Density and density of states near the Fermi level for a set of crystals of space group I4/mmm that contain copper

In the table below are the density and density of states near the Fermi level of 6 crystals of space group I4/mmm that contain copper. These values were not taken from elsewhere but calculated by us with PBE+D3(BJ) in VASP.

| crystal | density (g/cm³) | DOS within 0.2 eV of the Fermi level (states/eV per atom) |
|---|---|---|
| CuBi2 | 11.14 | 0.530 |
| CuSn2 | 7.97 | 0.386 |
| In2Cu | 8.16 | 0.354 |
| Al2Cu | 4.64 | 0.347 |
| Sr2CuI2O2 | 5.47 | 0.151 |
| Sr2CuBr2O2 | 5.25 | 0.132 |

Among these crystals, CuBi2 has the highest density, at 11.14 g/cm³, while Al2Cu has the lowest, at 4.64 g/cm³. In most cases, the crystals whose density is higher are also those whose density of states near the Fermi level is higher. Against this trend, In2Cu combines a higher density than CuSn2 (8.16 g/cm³ versus 7.97 g/cm³) with a density of states near the Fermi level that is lower (0.354 states/eV per atom versus 0.386 states/eV per atom).